**Mean nearest-neighbour distance and density of crystals that contain tantalum**

The 9 crystals that contain tantalum in the table below were treated with PBEsol in the unnamed code, and their calculated mean nearest-neighbour distance and density are listed. The mean atomic mass is not a calculated quantity but follows directly from the chemical formula.

```json
[
  {"crystal": "TaW2 (CdI2 type)", "mean atomic mass (u)": 183, "mean nearest-neighbour distance (Å)": 2.753, "density (g/cm³)": 18.7},
  {"crystal": "TaPd (P4/nmm)", "mean atomic mass (u)": 144, "mean nearest-neighbour distance (Å)": 2.684, "density (g/cm³)": 14.8},
  {"crystal": "TaAg3Pt (Cm)", "mean atomic mass (u)": 140, "mean nearest-neighbour distance (Å)": 2.727, "density (g/cm³)": 14.3},
  {"crystal": "TaWSiC (P3m1)", "mean atomic mass (u)": 101, "mean nearest-neighbour distance (Å)": 2.297, "density (g/cm³)": 13.0},
  {"crystal": "TaNb2Ru3 (P4/mmm)", "mean atomic mass (u)": 112, "mean nearest-neighbour distance (Å)": 2.698, "density (g/cm³)": 11.9},
  {"crystal": "TaGa3 (I4/mmm)", "mean atomic mass (u)": 98, "mean nearest-neighbour distance (Å)": 2.670, "density (g/cm³)": 10.5},
  {"crystal": "Sr3Ta2NbO9 (P-3m1)", "mean atomic mass (u)": 57, "mean nearest-neighbour distance (Å)": 2.163, "density (g/cm³)": 7.3},
  {"crystal": "Ta2Si6Ge7C (P3m1)", "mean atomic mass (u)": 66, "mean nearest-neighbour distance (Å)": 2.310, "density (g/cm³)": 5.4},
  {"crystal": "Ti3TaSi8 (Cm)", "mean atomic mass (u)": 46, "mean nearest-neighbour distance (Å)": 2.488, "density (g/cm³)": 5.4}
]
```

The 3 crystals that contain silicon have a mean density of 7.9 g/cm³, compared with 12.9 g/cm³ for the remainder. Crystals with a higher density generally have a higher mean atomic mass as well. TaWSiC and TaNb2Ru3 depart from this pattern: with 13.0 g/cm³ against 11.9 g/cm³, TaWSiC has the higher density, yet its mean atomic mass of 101 u is lower than the 112 u found for TaNb2Ru3. Since density is the mean atomic mass divided by the volume per atom, the larger volume per atom of TaNb2Ru3 (15.521 Å³, compared with 12.960 Å³ for TaWSiC) accounts for its lower density, even though its atoms are heavier.